Table of ionisation energy, electron affinity, mean nearest-neighbour distance and band gap for sheets that contain bromine

For 16 sheets that contain bromine, ionisation energy, electron affinity, mean nearest-neighbour distance and band gap were calculated with LDA using VASP 6.6.1. The results are given below.

```
crystal                       form  ionisation energy (eV)  electron affinity (eV)  mean nearest-neighbour distance (Å)  band gap (eV)
TiBrN                 single layer                   6.355                     5.9                               2.1737          0.460
CrSBr                 single layer                   5.643                     5.3                               2.3751          0.344
GaSBr                 single layer                   6.379                     5.1                               2.4264          1.324
TiPbBr6               single layer                   6.776                     5.4                               2.5424          1.403
HgBr2                 single layer                   6.994                     4.9                               2.6117          2.079
MgBr2                 single layer                   7.444                     2.6                               2.6352          4.802
LuSBr                 single layer                   6.890                     4.2                               2.6386          2.702
Mg4IBr7               single layer                   6.951                     2.7                               2.6555          4.298
Cd2Br3Cl              single layer                   7.314                     4.0                               2.6877          3.311
Mg4I3Br5              single layer                   6.509                     2.7                               2.6975          3.812
CdBr2      turned 180°, Br over Br                   7.253                     4.2                               2.7414          3.028
Mg4I5Br3              single layer                   6.514                     2.9                               2.7428          3.577
Cd2I2BrCl             single layer                   6.388                     4.1                               2.7551          2.332
BiSBr                 single layer                   6.769                     5.2                               2.8070          1.551
PbBr2                 single layer                   7.044                     4.5                               2.9939          2.584
PbIBr                 single layer                   6.528                     4.3                               3.0545          2.225
```

- Crystals with a larger band gap mostly have a smaller electron affinity.
- LuSBr and Cd2I2BrCl deviate from this tendency. LuSBr has the larger band gap of the two (2.702 eV against 2.332 eV), yet its electron affinity is larger than that of Cd2I2BrCl (4.2 eV against 4.1 eV).
- Averaged over the 4 crystals that contain magnesium, the electron affinity is 2.7 eV. Averaged over the rest, it is 4.8 eV.